For 11 crystals of space group Cmm2, we calculated the formation energy, lattice parameter b and lattice parameter a with PET-OMat-S+D3(BJ) in UPET 0.3.1, and the results are listed in the table.

| crystal | formation energy (eV/atom) | b (Å) | a (Å) |
|---|---|---|---|
| InB7N8 | -0.8142 | 12.594 | 5.316 |
| ScB7N8 | -1.0162 | 11.832 | 5.308 |
| MgCdB4H16 | -0.1191 | 8.295 | 8.204 |
| Ga2In2SbP3 | -0.1702 | 8.278 | 8.194 |
| AlGaIn2As2P2 | -0.2760 | 8.178 | 8.121 |
| TaCu3Te2Se2 | -0.2934 | 8.165 | 7.986 |
| In5CuSe4S4 | -0.5351 | 8.123 | 7.947 |
| HfTi3N4Cl4 | -1.7954 | 7.977 | 6.622 |
| ZrTi3N4Cl4 | -1.7749 | 7.971 | 6.647 |
| Ti3SnN4Cl4 | -1.3389 | 7.885 | 6.680 |
| TaCu3Se2S2 | -0.5210 | 7.873 | 7.637 |

The lattice parameter a runs from 5.308 Å for ScB7N8 up to 8.204 Å for MgCdB4H16. You will see that formation energy and lattice parameter a tend to rise together: where the formation energy is higher, the lattice parameter a is mostly larger as well. The tendency does not hold everywhere. Take InB7N8 and ZrTi3N4Cl4: InB7N8 has the higher formation energy, -0.8142 eV/atom against -1.7749 eV/atom, but its lattice parameter a of 5.316 Å is smaller than the 6.647 Å of ZrTi3N4Cl4. Look also at ScB7N8 and HfTi3N4Cl4. The formation energy is higher for ScB7N8, with -1.0162 eV/atom against -1.7954 eV/atom for HfTi3N4Cl4. The lattice parameter a of ScB7N8, however, is smaller: 5.308 Å for ScB7N8 against 6.622 Å for HfTi3N4Cl4. The 5 crystals that contain nitrogen have a mean lattice parameter a of 6.115 Å. For the others the mean is 8.015 Å.

Not every crystal in this list is necessarily one that can be made. Calculations like these do not decide that, and some of the crystals exist only on paper.